Calculated formation energy and mean nearest-neighbour distance for crystals of space group P4/mmm

I ran MACE-MPA-0 calculations in MACE for 19 crystals of space group P4/mmm and collected their formation energy and mean nearest-neighbour distance in the table below.

| crystal | formation energy (eV/atom) | mean nearest-neighbour distance (Å) |
|---|---|---|
| LuTiAl2O6 | -2.8397 | 1.97 |
| LiTiO2 | -2.7136 | 2.01 |
| Ba2TaSnO6 | -2.7001 | 2.23 |
| KTi2BiO6 | -2.5413 | 2.11 |
| La2TiPbO6 | -2.4960 | 2.17 |
| Mg2HfSnO6 | -2.1999 | 2.17 |
| MgTiIn2O6 | -1.8383 | 2.05 |
| TiCdTeO2 | -1.5181 | 2.28 |
| NbSn2BiO6 | -1.4796 | 2.25 |
| CaRu2PbO6 | -1.4198 | 2.14 |
| InPbSe2 | -0.4871 | 3.04 |
| BaSrSb6 | -0.4109 | 3.47 |
| Ga2CoNi | -0.3303 | 2.51 |
| ScZrCu2 | -0.1874 | 2.81 |
| Ta3Ru5W2 | -0.1269 | 2.74 |
| TiMo5 | -0.0901 | 2.72 |
| FeAuPt2 | -0.0497 | 2.79 |
| Cu2AgAuSn2 | -0.0201 | 2.73 |
| PbP | 0.6395 | 2.93 |

PbP has the highest formation energy in the table, 0.6395 eV/atom, and LuTiAl2O6 has the lowest formation energy, -2.8397 eV/atom. Sorting by formation energy roughly sorts by mean nearest-neighbour distance too, since higher formation energies tend to come with larger mean nearest-neighbour distances. Cu2AgAuSn2 and BaSrSb6 go against this. Cu2AgAuSn2 has the higher formation energy of the two, -0.0201 eV/atom compared with -0.4109 eV/atom, but its mean nearest-neighbour distance, 2.73 Å, is smaller than the 3.47 Å of BaSrSb6. TiMo5 and InPbSe2 also go against the trend: TiMo5 has the higher formation energy (-0.0901 eV/atom against -0.4871 eV/atom), yet its mean nearest-neighbour distance is smaller, 2.72 Å against 3.04 Å for InPbSe2. Taking only the 10 crystals that contain oxygen, I get a mean formation energy of -2.1746 eV/atom, against -0.1181 eV/atom for all other entries.